Calculated ionisation energy, electron affinity and minimum direct gap of single layers that contain nitrogen

Calculated values of ionisation energy, electron affinity and minimum direct gap for 6 single layers that contain nitrogen are collected in the table. All calculations used rVV10 and were run in the unnamed code.

```
crystal	ionisation energy (eV)	electron affinity (eV)	minimum direct gap (eV)
FeSn2C6N6	5.26	1.8	3.43
AlN	5.39	2.7	3.47
Ge2BrN	5.67	4.5	1.27
BN	5.84	1.3	4.67
AgNO2	6.50	5.3	1.80
PdN2O6	7.17	5.7	1.52
```

Crystals with a higher ionisation energy tend to have a larger electron affinity as well. One departure from this trend concerns BN and AlN. Although the ionisation energy of BN is higher (5.84 eV versus 5.39 eV), its electron affinity is smaller (1.3 eV versus 2.7 eV).